This table collects calculated defect formation energy and density of states near the Fermi level for 16 point defects in crystals that contain titanium, obtained with PBEsol in GPAW.

| crystal | crystal structure | defect | defect formation energy (eV) | DOS within 0.4 eV of the Fermi level (states/eV per atom) |
|---|---|---|---|---|
| HfTiC2 | R-3m | Ti vacancy, cell of 27 atoms | 9.32 | 0.278 |
| TiVC2 | P4/mmm | Ti vacancy, cell of 31 atoms | 7.08 | 0.386 |
| TiOs | CsCl type | Ti vacancy, cell of 31 atoms | 3.70 | 0.388 |
| TiTaCN | R3m | B interstitial, cell of 29 atoms | 3.54 | 0.331 |
| TiTaWN3 | P-6 | W vacancy, cell of 35 atoms | 3.38 | 0.237 |
| ZrTiSi4 | Amm2 | Ti vacancy, cell of 29 atoms | 2.94 | 0.255 |
| TiTaAlC | P-3m1 | C vacancy (next to 6 Ta), cell of 31 atoms | 2.72 | 0.414 |
| ZrTiNO | R3m | Zr vacancy, cell of 27 atoms | 1.05 | 0.382 |
| Ti2NbAl5 | Pmm2 | Nb-on-Al antisite (site 2 of 5), cell of 32 atoms | 0.92 | 0.585 |
| Ti2TaNbSi8 | Cm | Si vacancy (site 3 of 6), cell of 23 atoms | 0.64 | 0.306 |
| TiNbAl6 | C2/m | H interstitial, cell of 25 atoms | 0.20 | 0.263 |
| TiNbCo4 | F-43m | Ti-on-Co antisite, cell of 24 atoms | 0.08 | 1.354 |
| HfTiSi4 | Amm2 | Ti-on-Hf antisite, cell of 30 atoms | 0.07 | 0.283 |
| Ti2TaNbRu4 | R-3m | Nb-on-Ru antisite (next to 1 Nb, 3 Ta and 4 Ti), cell of 32 atoms | -0.07 | 0.776 |
| ZrTiN2 | P4/mmm | Zr-on-Ti antisite, cell of 32 atoms | -0.33 | 0.378 |
| TiIrO4 | Cmmm | H interstitial, cell of 25 atoms | -0.46 | 0.319 |

- Sorting by the density of states near the Fermi level gives no clear order in the defect formation energy.
- Averaged over the 5 crystals that contain niobium, the density of states near the Fermi level is 0.657 states/eV per atom. The remaining crystals average 0.332 states/eV per atom.
- The highest density of states near the Fermi level in the table belongs to the Ti-on-Co antisite in TiNbCo4, at 1.354 states/eV per atom, and the lowest to the W vacancy in TiTaWN3, at 0.237 states/eV per atom.